We ran PET-OMAD-S calculations in UPET 0.3.1 for 18 films with (11-20) faces and report their mean nearest-neighbour distance and surface energy in the following table.

```
crystal             crystal structure   film  mean nearest-neighbour distance (Å)  surface energy (J/m²)
CsSbF6(11-20)                     R-3  8.2 Å                               2.0509                    0.1
Cd2TeSe(11-20)                   P3m1  6.7 Å                               2.6359                    0.3
ZnCdTe2(11-20)                    R3m  6.8 Å                               2.6437                    0.3
Sn5Se4S(11-20)                   R-3m  8.4 Å                               2.7353                    0.3
Zn2Cd3Se2S3(11-20)                R3m  4.1 Å                               2.3571                    0.3
Cd2HgSeS2(11-20)                 P3m1  6.4 Å                               2.4960                    0.4
ScTlSe2(11-20)                   R-3m  3.9 Å                               2.6956                    0.4
Ga5AsP2N2(11-20)                  R3m  3.6 Å                               2.0452                    0.4
CdSnP2(11-20)                     R3m  8.5 Å                               2.4788                    0.6
PdTe(11-20)                 NiAs type  8.3 Å                               2.6913                    0.6
In3Au2Sn(11-20)                   R3m  9.3 Å                               2.8038                    0.6
NaScTeS(11-20)                    R3m  6.0 Å                               2.6271                    0.7
Si4GeC(11-20)                    P3m1  3.6 Å                               2.0670                    0.8
GaSiO3(11-20)                   P-31m  7.0 Å                               1.7531                    1.2
TiAl4(11-20)                     R-3m  7.3 Å                               2.7447                    1.4
GaIn3N4(11-20)                    R3m  5.2 Å                               2.0098                    1.5
TiTaSi2(11-20)                  P-6m2  8.7 Å                               2.5696                    1.9
Nb4PC2S(11-20)                  P-6m2  6.6 Å                               2.2224                    2.3
```

We see no clear connection between the mean nearest-neighbour distance and the surface energy among these crystals. The mean nearest-neighbour distance barely separates Ga5AsP2N2(11-20) and GaIn3N4(11-20), at 2.0452 Å and 2.0098 Å. The surface energy does: 0.4 J/m² against 1.5 J/m².

Splitting the table helps here: 3 crystals contain silicon, with a mean surface energy of 1.3 J/m², while the other crystals average 0.7 J/m². The surface energy ranges from 0.1 J/m² for CsSbF6(11-20) to 2.3 J/m² for Nb4PC2S(11-20).